This table collects PET-OMat-S+D3(BJ) results for the lattice parameter a and density of 11 crystals of space group P-4m2 that contain phosphorus. I performed the calculations with UPET 0.3.1. Unlike the other columns, the mean atomic mass requires no calculation and is derived from the formula alone.

```
crystal    mean atomic mass (u)   a (Å)  density (g/cm³)
In2AsP                     83.9  4.2442              5.2
Al2SbP                     51.7  4.0892              3.5
AlInP2                     50.9  4.0017              3.7
AlGaIn2P4                  56.3  3.9988              4.1
GaInP2                     61.6  3.9951              4.5
Ga2AsP                     61.3  3.9324              4.7
Al2AsP                     40.0  3.9310              3.1
ZrTiCo2P2                  53.2  3.8995              6.3
Al4AsP3                    34.5  3.8931              2.7
GaAlP2                     39.7  3.8543              3.3
AlBP2                      24.9  3.4647              2.7
```

In general, the lattice parameter a is larger where the mean atomic mass is higher, although the trend is not strict. Compare GaInP2 and Al2SbP. The mean atomic mass of GaInP2 is higher (61.6 u against 51.7 u), but its lattice parameter a is smaller (3.9951 Å against 4.0892 Å), contrary to the tendency. The lattice parameter a ranges from 3.4647 Å for AlBP2 to 4.2442 Å for In2AsP.